# Electron affinity, ionisation energy and minimum direct gap of films with (010) faces that contain arsenic

Each row gives electron affinity, ionisation energy and minimum direct gap for one of 18 films with (010) faces that contain arsenic. The numbers were calculated with PBE, using GPAW. We did not relax the structures again here. They had already been relaxed with PBEsol.

```
crystal	crystal structure	film	electron affinity (eV)	ionisation energy (eV)	minimum direct gap (eV)
AlIn2Sb2As(010)	Imm2	19.9 Å	4.0	4.412	0.4
Al2Ga4Sb3As3(010)	Cm	18.8 Å	4.2	4.500	0.3
Ga3SbAs2(010)	Imm2	18.6 Å	4.0	4.529	0.6
Al6Sb3AsP2(010)	Cm	18.6 Å	4.2	4.576	0.9
In3SbAsP(010)	Imm2	10.9 Å	4.1	4.640	0.5
AlIn5As6(010)	Cm	19.2 Å	4.2	4.793	0.6
In4SbAsP2(010)	Cm	6.4 Å	4.4	4.847	0.7
Al6SbAsP4(010)	Cm	11.9 Å	4.3	4.978	1.1
GaInAsP(010)	Pm	10.2 Å	3.9	4.982	1.0
GaAlAs2(010)	Cm	10.1 Å	4.2	5.016	1.3
Ga2InAsP2(010)	Imm2	12.0 Å	4.4	5.024	1.1
AlInAsP(010)	Pm	14.3 Å	4.2	5.120	1.3
Al3SbAsP(010)	Cm	6.1 Å	5.0	5.134	0.3
AlB3As2P2(010)	Cm	8.5 Å	4.7	5.143	0.5
Ga2AsN(010)	Cm	5.3 Å	4.1	5.321	1.4
Al2GaAsP2(010)	Imm2	11.7 Å	4.3	5.322	1.6
Al2AsP(010)	Pmc2_1	6.8 Å	3.9	5.328	1.6
Al3AsP2(010)	Imm2	11.8 Å	4.3	5.383	1.6
```

Of all entries, Al3AsP2(010) has the highest ionisation energy, 5.383 eV. AlIn2Sb2As(010) has the lowest one, 4.412 eV. Crystals with a higher ionisation energy mostly have a larger minimum direct gap as well. The tendency does not hold for Al3SbAsP(010) compared with Al6Sb3AsP2(010). Al3SbAsP(010) has the higher ionisation energy, 5.134 eV against 4.576 eV. Its minimum direct gap of 0.3 eV is still smaller than the 0.9 eV of Al6Sb3AsP2(010). The tendency also fails for AlB3As2P2(010) and Al6SbAsP4(010). AlB3As2P2(010) has a higher ionisation energy than Al6SbAsP4(010) (5.143 eV vs. 4.978 eV). Its minimum direct gap, however, is smaller than that of Al6SbAsP4(010) (0.5 eV vs. 1.1 eV). Compare AlInAsP(010) and Al3SbAsP(010). The ionisation energy is almost equal (5.120 eV and 5.134 eV). The minimum direct gap is clearly different (1.3 eV and 0.3 eV).